**Point defects in crystals that contain indium: maximum shift of a host atom, defect formation energy and outward shift of the neighbours**

Here I have collected maximum shift of a host atom, defect formation energy and outward shift of the neighbours for 12 point defects in crystals that contain indium. All values were calculated with MACE-MPA-0, using MACE.

```
crystal,crystal structure,defect,max. shift of a host atom (Å),defect formation energy (eV),mean outward shift of neighbours (Å)
InGaZnO4,R3m,"Zn-on-In antisite, cell of 28 atoms",0.05,1.77,-0.013
Al2InP3,Imm2,"Al-on-P antisite (next to 2 Al and 2 In), cell of 30 atoms",0.18,2.59,0.101
GaIn2SbAs2,P3m1,"As-on-Ga antisite, cell of 24 atoms",0.09,1.25,0.068
Al2GaInP4,Pm,"P-on-Ga antisite, cell of 32 atoms",0.12,2.15,-0.057
Ga4InN5,R3m,"In-on-Ga antisite (site 3 of 4), cell of 30 atoms",0.19,1.27,0.160
Ga2InSb2As,P3m1,"As-on-In antisite, cell of 24 atoms",0.08,0.79,-0.062
ScInN2,R-3m,"Sc vacancy, +2% biaxial strain in the (0001) plane, cell of 27 atoms",0.20,5.00,0.200
GaIn2P3,P3m1,"In-on-Ga antisite (site 2 of 2), cell of 36 atoms",0.13,0.20,0.128
Y3Sc4InN8,Pm,"Y-on-Sc antisite (site 3 of 4), cell of 32 atoms",0.08,0.48,0.068
Ga2In3AsP4,R3m,"Ga vacancy (next to 4 P), cell of 29 atoms",0.27,2.92,-0.031
AlGa2InO6,Cm,"O vacancy (next to 2 Al, 1 Ga and 1 In), cell of 29 atoms",0.32,4.81,-0.007
Sc3Ga2InN6,Cm,"Sc-on-Ga antisite (site 1 of 2), cell of 24 atoms",0.08,-3.87,0.040
```

There is a tendency for maximum shift of a host atom and defect formation energy to go up together, with some exceptions. The tendency does not hold for the In-on-Ga antisite in GaIn2P3 and the Zn-on-In antisite in InGaZnO4. Although the In-on-Ga antisite in GaIn2P3 has the larger maximum shift of a host atom, 0.13 Å compared with 0.05 Å, its defect formation energy of 0.20 eV is lower than the 1.77 eV of the Zn-on-In antisite in InGaZnO4. Here the defects carry no charge, and the energies assume that atoms are exchanged with the pure elements.